## Change in volume per atom and distance to the site's neighbours of point defects in crystals that contain chlorine

What we had here were 13 point defects in crystals that contain chlorine, and for each of them we calculated the change in volume per atom and distance to the site's neighbours with PBE, using VASP.

```
crystal     crystal structure                                              defect  change in volume (%)  mean distance to neighbours (Å)
FeH4Cl2O2                C2/m                                             12.5% N                  -0.5                             1.02
Y4AsClO4                 P2/m                                               25% N                   3.0                             2.25
Na6MnCl8                Fm-3m                                            16.7% Mg                  -2.4                             2.61
Li3BrCl2                 P3m1                                              25% Se                  -0.8                             2.64
Ag2BrCl                  R-3m  7.14% Zn, −1.5% biaxial strain in the (0001) plane                   0.6                             2.64
Cs2CdPbCl6             P4/mmm                           S-doped, cell of 40 atoms                  -0.2                             2.65
CaCdPCl                  Pmm2                                             12.5% S                  -0.7                             2.65
K2PtCl4                P4/mmm                                            16.7% Sb                   1.4                             2.66
Li4AgCl5               I4/mmm                                              10% Se                   0.5                             2.69
BaHfCCl                   R3m                                            14.3% Sr                  -0.8                             2.77
Ag4Br3Cl                Pm-3m                          Li-doped, cell of 32 atoms                  -0.5                             2.81
CsKScAgCl6              F-43m                          Hg-doped, cell of 40 atoms                   2.6                             2.84
Rb2CaSnCl6                 R3                          Tl-doped, cell of 30 atoms                  -0.1                             3.32
```

Put side by side, distance to the site's neighbours and change in volume per atom showed no clear relation for these crystals. Na6MnCl8 with 16.7% Mg had a distance to the site's neighbours of 2.61 Å and K2PtCl4 with 16.7% Sb one of 2.66 Å, nearly equal, yet the change in volume per atom of Na6MnCl8 with 16.7% Mg was -2.4 % and that of K2PtCl4 with 16.7% Sb was 1.4 %.